Density and lattice parameter a of crystals of space group I4/mcm that contain antimony

For 6 crystals of space group I4/mcm that contain antimony, the density and lattice parameter a given below were obtained from r2SCAN calculations performed in the unnamed code. The mean atomic mass is not a result of the calculations but follows directly from the chemical formula.

```json
[
  {"crystal": "VSb2", "mean atomic mass (u)": 98.2, "density (g/cm³)": 8.1, "a (Å)": 6.567},
  {"crystal": "TiSb2", "mean atomic mass (u)": 97.1, "density (g/cm³)": 7.4, "a (Å)": 6.695},
  {"crystal": "TaSb2", "mean atomic mass (u)": 141.5, "density (g/cm³)": 10.6, "a (Å)": 6.731},
  {"crystal": "MgSb2", "mean atomic mass (u)": 89.3, "density (g/cm³)": 5.8, "a (Å)": 7.001},
  {"crystal": "KBa4Sb3O", "mean atomic mass (u)": 107.7, "density (g/cm³)": 4.9, "a (Å)": 8.905},
  {"crystal": "Ti5AlSb2", "mean atomic mass (u)": 63.7, "density (g/cm³)": 5.9, "a (Å)": 10.457}
]
```

Ti5AlSb2 has the largest lattice parameter a in the table (10.457 Å), and VSb2 the smallest lattice parameter a (6.567 Å). A larger lattice parameter a generally goes with a lower density in this set. Comparing TaSb2 with VSb2 gives a counterexample. The lattice parameter a of TaSb2 (6.731 Å) exceeds that of VSb2 (6.567 Å), while the density of TaSb2 (10.6 g/cm³) is higher than that of VSb2 (8.1 g/cm³).